The table below lists the Debye temperature, shear modulus and minimum optical phonon frequency of 11 crystals of space group Amm2. All values were calculated with MACE-MPA-0 in MACE.

```
crystal      elastic Debye temperature (K)  shear modulus (GPa)  min. optical phonon at Γ (cm⁻¹)
VMnB2                                850.2               172.99                           189.41
Co5IrW2                              460.5               148.43                           104.16
Co3Pd2MoSi3                          442.9                80.00                           101.41
TiAl2CoNi2                           426.4                53.77                            19.47
NbW2Mo3                              405.8               120.91                           118.97
Fe3CoNiPd                            387.7                63.38                           128.46
TiTaNb2Ru4                           356.7                77.16                            84.71
SrY4PbO8                             333.6                36.84                            21.91
Ni3Cu3Sn2                            323.2                49.15                            82.78
Cd2SeSO8                             308.3                22.52                            52.68
Ge7C                                 295.6                31.30                            65.53
```

Crystals with a higher Debye temperature generally have a higher shear modulus as well, although the relation is not strict. A counterexample is provided by TiAl2CoNi2 and TiTaNb2Ru4. With a Debye temperature of 426.4 K, TiAl2CoNi2 exceeds the 356.7 K of TiTaNb2Ru4 in this respect, yet its shear modulus is lower: 53.77 GPa, as opposed to 77.16 GPa for TiTaNb2Ru4.